## Minimum direct gaps across crystals that contain sulfur

The values below are calculated with PBE in GPAW and cover the minimum direct gaps of 10 crystals that contain sulfur. Before these calculations, the crystal structures are relaxed with r2SCAN+D3(BJ). Only the mean atomic mass derives from the formula itself, not from the calculations.

```json
[
  {"crystal": "Zr2Sn2SeS7", "structure": "P3m1", "mean atomic mass (u)": 60, "minimum direct gap (eV)": 0.90},
  {"crystal": "WMoS4", "structure": "P-6m2", "mean atomic mass (u)": 68, "minimum direct gap (eV)": 1.47},
  {"crystal": "WMo3Se2S6", "structure": "Cm", "mean atomic mass (u)": 68, "minimum direct gap (eV)": 1.42},
  {"crystal": "W2Mo2SeS7", "structure": "Pm", "mean atomic mass (u)": 72, "minimum direct gap (eV)": 1.40},
  {"crystal": "Mo4Te3SeS4", "structure": "Pm", "mean atomic mass (u)": 81, "minimum direct gap (eV)": 1.08},
  {"crystal": "Ga8Te4Se3S", "structure": "P3m1", "mean atomic mass (u)": 84, "minimum direct gap (eV)": 0.23},
  {"crystal": "ZrPtSe2S2", "structure": "Pm", "mean atomic mass (u)": 85, "minimum direct gap (eV)": 0.71},
  {"crystal": "TiPt2Se4S2", "structure": "Cm", "mean atomic mass (u)": 91, "minimum direct gap (eV)": 0.57},
  {"crystal": "HfSeS", "structure": "P3m1", "mean atomic mass (u)": 97, "minimum direct gap (eV)": 1.57},
  {"crystal": "WSeS", "structure": "P6_3mc", "mean atomic mass (u)": 98, "minimum direct gap (eV)": 1.65}
]
```

The minimum direct gap and the mean atomic mass show no clear relation in this table. The minimum direct gap ranges from 0.23 eV for Ga8Te4Se3S to 1.65 eV for WSeS.